The table below lists the Fermi velocity, degree of spin polarisation near the Fermi level, density of states near the Fermi level and net spin moment per atom of 7 crystals with the Heusler structure, all of which were calculated with PBE in SIESTA 5.4.2. All calculations start from structures that had previously been relaxed with PBEsol.

```
crystal  mean Fermi velocity (×10⁵ m/s)  degree of spin polarisation (%)  DOS within 0.2 eV of the Fermi level (states/eV per atom)  net moment per atom (μB)
FeRu2Sn                             3.8                               63                                                       0.53                      1.03
Ni2MoSn                             2.3                               37                                                       1.01                      0.31
MnAlCd2                             5.0                               39                                                       0.56                      0.90
MnAlAu2                             8.2                               27                                                       0.39                      0.97
MnAlPt2                             6.7                               17                                                       0.47                      1.05
MnCo2Si                             5.3                              100                                                       0.30                      1.25
MnNi2Sb                             4.5                               12                                                       0.54                      0.99
```

- In most cases, the crystals whose Fermi velocity is higher are those whose density of states near the Fermi level is lower.
- This tendency does not hold everywhere. MnAlCd2 has a higher Fermi velocity than FeRu2Sn (5.0 ×10⁵ m/s against 3.8 ×10⁵ m/s), yet its density of states near the Fermi level of 0.56 states/eV per atom is higher than the 0.53 states/eV per atom of FeRu2Sn.
- Among these crystals, MnAlAu2 has the highest Fermi velocity, at 8.2 ×10⁵ m/s, while Ni2MoSn has the lowest, at 2.3 ×10⁵ m/s.
- If we group together the 3 crystals that contain aluminium, their mean Fermi velocity comes to 6.6 ×10⁵ m/s, while the other crystals average 4.0 ×10⁵ m/s.